# Exercise on crystals that contain tantalum: densities

For this exercise we calculated the densities of 14 crystals that contain tantalum with PBE, using the unnamed plane-wave code, and collected the results in the table. Mind that the mean atomic mass was not calculated in the same sense as the other columns: it is fixed by the chemical formula.

| crystal | structure | mean atomic mass (u) | density (g/cm³) |
|---|---|---|---|
| TaPb2 | I4/mmm | 198.4 | 14.0 |
| Ta2Tl | cubic Laves | 188.8 | 14.9 |
| TaW | rock salt | 182.4 | 15.6 |
| Ta4Sb | I4/mmm | 169.1 | 11.8 |
| Ta3Mo | C2/m | 159.7 | 15.1 |
| TaI | P6/mmm | 153.9 | 9.8 |
| BaTa2Cu | P-6m2 | 140.7 | 11.1 |
| CaTa2 | P6/mmm | 134.0 | 10.4 |
| Ta3F2 | R-3c | 116.2 | 12.6 |
| TaNbO | P4/mmm | 96.6 | 8.1 |
| HfTaN3 | Cc | 80.3 | 10.2 |
| TaAl3O | R-3m | 55.6 | 4.5 |
| K2TaO3 | P6/mmm | 51.2 | 4.3 |
| TaBe2P3 | P-3m1 | 48.6 | 5.8 |

Compare the density with the mean atomic mass: where one is higher, the other is usually higher too. A counterexample is found in Ta3F2 and TaI: 12.6 g/cm³ against 9.8 g/cm³ in density, so Ta3F2 has the higher density, but 116.2 u against 153.9 u in mean atomic mass, so its mean atomic mass is lower. The lower density of TaI comes from how much space its atoms occupy. Its volume per atom is 25.95 Å³, compared with 15.35 Å³ for Ta3F2, and this outweighs its heavier atoms. Because density is mean atomic mass over volume per atom, nothing more is needed to explain the result. The density is highest for TaW, at 15.6 g/cm³, and lowest for K2TaO3, at 4.3 g/cm³. The 3 crystals that contain oxygen have a mean density of 5.6 g/cm³, the others one of 11.9 g/cm³. With PBE, volumes are usually a little larger than measured, so the densities are a little too low.